### Crystals of space group C2/m: band gap on the k-point mesh, net spin moment per atom, volume per atom and formation energy

We calculated the band gap on the k-point mesh, net spin moment per atom, volume per atom and formation energy of 10 crystals of space group C2/m with PBE+U, using VASP, and collected the results in the table below. Gaps under 0.1 eV are given as zero.

| crystal | gap on the k-point mesh (eV) | net moment per atom (μB) | volume per atom (Å³) | formation energy (eV/atom) |
|---|---|---|---|---|
| La4CoO7 | 2.07 | 0.00 | 15.5 | −3.410 |
| KZnCoF6 | 1.40 | 0.00 | 15.5 | −2.562 |
| V6Ag3O13 | 0.25 | 0.32 | 12.1 | −1.980 |
| Cr3Bi2SbO9 | 2.17 | 0.00 | 12.3 | −1.975 |
| Li4Fe3CoO8 | 1.86 | 0.94 | 9.1 | −1.903 |
| Li3Fe2NiO6 | 0.00 | 0.92 | 9.2 | −1.805 |
| Cr3AlAg4O8 | 0.87 | 0.19 | 11.6 | −1.717 |
| V3ZnAg4O8 | 0.96 | 0.06 | 12.9 | −1.638 |
| Co4Pb2O9F2 | 0.00 | 0.58 | 11.7 | −1.304 |
| Ni4Pb2O9F2 | 0.00 | 0.13 | 11.8 | −1.030 |

Crystals with a larger volume per atom tend to have a smaller net spin moment per atom, though not in every case. One exception is V6Ag3O13 compared with Cr3AlAg4O8: V6Ag3O13 has the larger volume per atom of the two (12.1 Å³ against 11.6 Å³), yet its net spin moment per atom is larger (0.32 μB against 0.19 μB). The volume per atom barely differs between Co4Pb2O9F2 (11.7 Å³) and Ni4Pb2O9F2 (11.8 Å³), yet the net spin moment per atom is 0.58 μB for the first and 0.13 μB for the second.